# Table of volume per atom, bulk modulus and formation energy, crystals that contain gallium

The table lists volume per atom, bulk modulus and formation energy for 8 crystals that contain gallium, calculated with r2SCAN in the unnamed code.

| crystal | volume per atom (Å³) | bulk modulus (GPa) | formation energy (eV/atom) |
|---|---|---|---|
| Sc4Ga2Ge3O15 (Cc) | 12.132 | 157.81 | −2.7158 |
| ScAl2GaO6 (R3) | 9.541 | 224.06 | −3.0961 |
| AlGa3In2N6 (P31m) | 12.494 | 176.02 | −0.5920 |
| Al2GaBiAs2 (P3m1) | 25.753 | 60.50 | −0.2960 |
| AlGa3In2Sb6 (P31m) | 30.997 | 48.05 | −0.2174 |
| AlGaRu2 (Heusler) | 13.364 | 224.87 | −0.5206 |
| Ba2GaOsO6 (Fm-3m) | 12.808 | 173.40 | −2.2484 |
| GaCdCuS3 (Cm) | 20.662 | 72.55 | −0.7214 |

Formation energy ranges from −3.0961 eV/atom for ScAl2GaO6 to −0.2174 eV/atom for AlGa3In2Sb6. A higher formation energy generally goes with a larger volume per atom, though not in every case.

An exception: AlGa3In2N6 has a higher formation energy than Ba2GaOsO6 (−0.5920 eV/atom, −2.2484 eV/atom), while its volume per atom of 12.494 Å³ is smaller than the 12.808 Å³ of Ba2GaOsO6. Mean formation energy: −2.6868 eV/atom for the 3 crystals that contain oxygen, −0.4695 eV/atom for the rest.